### Calculated density of states near the Fermi level, density and volume per atom for crystals that contain gallium

We ran PBE+D4 calculations in VASP 6.6.1 on 10 crystals that contain gallium, and what you see in the table are the resulting density of states near the Fermi level, density and volume per atom. You get the mean atomic mass straight from the formula, so it isn't a calculated result.

| crystal | structure | mean atomic mass (u) | DOS within 0.2 eV of the Fermi level (states/eV per atom) | density (g/cm³) | volume per atom (Å³) |
|---|---|---|---|---|---|
| Al2GaCu2 | P3m1 | 50.2 | 0.311 | 5.8 | 14.48 |
| GaSe | rock salt | 74.3 | 0.400 | 6.1 | 20.10 |
| GaAgTeSe | P4/mmm | 96.0 | 0.409 | 7.2 | 22.15 |
| GaAs | rock salt | 72.3 | 0.545 | 6.4 | 18.67 |
| GaCuTeSe | P4/mmm | 85.0 | 0.421 | 7.1 | 20.01 |
| Ga2PN | P3m1 | 46.1 | 0.080 | 4.9 | 15.54 |
| GaTe | P6_3/mmc | 98.7 | 0.018 | 5.6 | 29.52 |
| Ga3InTe4 | P3m1 | 104.3 | 0.021 | 5.6 | 30.84 |
| GaSe | NiAs type | 74.3 | 0.279 | 6.0 | 20.43 |
| GaAuTeSe | P4/mmm | 118.3 | 0.368 | 8.9 | 22.01 |

Now compare density of states near the Fermi level with density: crystals with a higher density of states near the Fermi level mostly have a higher density too. Against the trend, GaAs has a higher density of states near the Fermi level than GaAuTeSe, 0.545 states/eV per atom against 0.368 states/eV per atom, and a density that is lower, 6.4 g/cm³ against 8.9 g/cm³. Among these crystals, GaAs has the highest density of states near the Fermi level, 0.545 states/eV per atom, while GaTe has the lowest, 0.018 states/eV per atom. Now follow one series down a group of the periodic table: GaCuTeSe 0.421 states/eV per atom, GaAgTeSe 0.409 states/eV per atom, GaAuTeSe 0.368 states/eV per atom. The density of states near the Fermi level goes down at each step. The 5 crystals that contain selenium have a mean density of states near the Fermi level of 0.375 states/eV per atom, and the rest have one of 0.195 states/eV per atom.